## Computed band gap, electron affinity and ionisation energy for films that contain germanium

Here are the band gap, electron affinity and ionisation energy of 6 films that contain germanium. None of these values is taken from experiment: each comes from my own PBE+D3 calculation in SIESTA 5.4.2. I did not relax the structures again, as this had been done beforehand with PBEsol.

```
crystal         crystal structure             film  band gap (eV)  electron affinity (eV)  ionisation energy (eV)
SiGeO4(001)               P-42_1m            5.6 Å           2.73                   5.212                    7.94
Li2ZnGeO4(010)               C2/m            7.3 Å           2.36                   3.406                    5.77
MgGeN2(11-20)                P3m1            6.4 Å           1.07                   3.805                    4.87
Si2GeN4(010)               P2_1/m            7.4 Å           1.02                   4.684                    5.70
ZnGeN2(11-20)                 R3m            6.4 Å           0.85                   4.659                    5.51
SiGeSn(100)                  Imm2  8.3 Å, H-capped           0.83                   3.587                    4.42
```

In most cases, the crystal with the higher ionisation energy also has the larger band gap. I note an exception in Si2GeN4(010) and MgGeN2(11-20): Si2GeN4(010) has the higher ionisation energy (5.70 eV, against 4.87 eV for MgGeN2(11-20)), while its band gap of 1.02 eV is smaller than the 1.07 eV of MgGeN2(11-20). Of the crystals in the table, 3 contain nitrogen. Their mean band gap is 0.98 eV, against 1.97 eV for the remaining ones. Although Li2ZnGeO4(010) and Si2GeN4(010) have nearly equal ionisation energies, 5.77 eV and 5.70 eV, their band gaps of 2.36 eV and 1.02 eV are clearly different. The band gap is largest for SiGeO4(001), with 2.73 eV, and smallest for SiGeSn(100), with 0.83 eV.